# Table of mean nearest-neighbour distance and ionisation energy for sheets that contain platinum

The table lists mean nearest-neighbour distance and ionisation energy for 8 sheets that contain platinum. All values are calculated with rev-vdW-DF2 in CP2K.

| crystal | form | mean nearest-neighbour distance (Å) | ionisation energy (eV) |
|---|---|---|---|
| HfPtS4 | 2 layers | 2.44 | 6.25 |
| PtSnSe3S | 2 layers | 2.53 | 5.56 |
| PtSnSe4 | single layer | 2.58 | 5.70 |
| Pt3Se4S2 | single layer | 2.47 | 5.80 |
| PtSnS4 | single layer | 2.45 | 6.36 |
| Pt3Te2Se4 | single layer | 2.58 | 5.29 |
| PtS2 | parallel, S over S | 2.40 | 6.16 |
| PtSnSe2S2 | 2 layers | 2.50 | 5.98 |

On the whole, the higher the ionisation energy, the smaller the mean nearest-neighbour distance. An exception is PtSnS4: its ionisation energy is higher than that of PtS2 (6.36 eV against 6.16 eV), yet its mean nearest-neighbour distance is larger (2.45 Å against 2.40 Å).